### Bismuth vacancies: calculated outward shift of the neighbours, defect formation energy and maximum gap near the Fermi level

This table summarises the outward shift of the neighbours, defect formation energy and maximum gap near the Fermi level of 6 bismuth vacancies. Each value comes from a PBE+D3(BJ) calculation run in VASP.

| crystal | crystal structure | defect | mean outward shift of neighbours (Å) | defect formation energy (eV) | max. gap near the Fermi level (eV) |
|---|---|---|---|---|---|
| Bi3SbTe6 | R3m | Bi vacancy (site 3 of 3), cell of 29 atoms | -0.05 | 2.43 | 0.46 |
| BiSeI | Pnma | Bi vacancy, cell of 23 atoms | -0.56 | 2.77 | 0.42 |
| Bi3SbTe5S | Cm | Bi vacancy (site 3 of 3), cell of 29 atoms | -0.01 | 2.28 | 0.39 |
| Bi2Te2Se | R-3m | Bi vacancy, cell of 34 atoms | 0.01 | 2.70 | 0.38 |
| SnBi2Sb2Te7 | P-3m1 | Bi vacancy, cell of 35 atoms | -0.08 | 2.02 | 0.28 |
| Bi4Se3 | R-3m | Bi vacancy (next to 6 Se), cell of 27 atoms | 0.06 | 1.08 | 0.26 |

Sorting the table by defect formation energy shows the maximum gap near the Fermi level generally increasing as well, with some exceptions. The tendency does not hold for the Bi vacancy in BiSeI and the Bi vacancy in Bi3SbTe6. The defect formation energy is 2.77 eV for the Bi vacancy in BiSeI and 2.43 eV for the Bi vacancy in Bi3SbTe6, while the maximum gap near the Fermi level is 0.42 eV and 0.46 eV respectively, so the maximum gap near the Fermi level of the Bi vacancy in BiSeI is smaller. In terms of maximum gap near the Fermi level, the extremes are the Bi vacancy in Bi3SbTe6 (0.46 eV) and the Bi vacancy in Bi4Se3 (0.26 eV). The defects are neutral, and their energies are for atoms exchanged with the pure elements.